With PBE in Quantum ESPRESSO 7.5, the minimum direct gap, ionisation energy and surface energy were calculated for 8 films that contain calcium. The results are listed in the table.

| crystal | crystal structure | film | minimum direct gap (eV) | ionisation energy (eV) | surface energy (J/m²) |
|---|---|---|---|---|---|
| CaCdF4(101) | P4/mmm | 6.4 Å | 4.3 | 8.0 | 0.34 |
| CaTa2O6(100) | P4_2/mnm | 9.8 Å | 3.0 | 7.6 | 0.69 |
| CaSO4(110) | F-43m | 6.0 Å | 5.1 | 7.4 | 0.18 |
| CaMgC4(010) | Cm | 3.7 Å | 3.3 | 6.7 | 0.26 |
| CaTi2O5(010) | Pmmn | 11.8 Å | 3.3 | 6.7 | 0.63 |
| Ba2CaMoO6(110) | Fm-3m | 12.0 Å | 2.2 | 4.9 | 0.82 |
| Ca3Se2S(11-20) | P-6m2 | 6.1 Å | 2.0 | 4.5 | 0.75 |
| CaAl2Si2(11-20) | P-3m1 | 8.3 Å | 0.9 | 3.9 | 0.86 |

Of all entries, the surface energy of CaAl2Si2(11-20) is highest (0.86 J/m²). That of CaSO4(110) is lowest (0.18 J/m²). In most cases, a larger minimum direct gap goes with a lower surface energy. Exceptions may occur. CaCdF4(101) is an exception. Its minimum direct gap is larger than that of CaMgC4(010) (4.3 eV against 3.3 eV). Yet its surface energy, 0.34 J/m², is higher than that of CaMgC4(010), 0.26 J/m².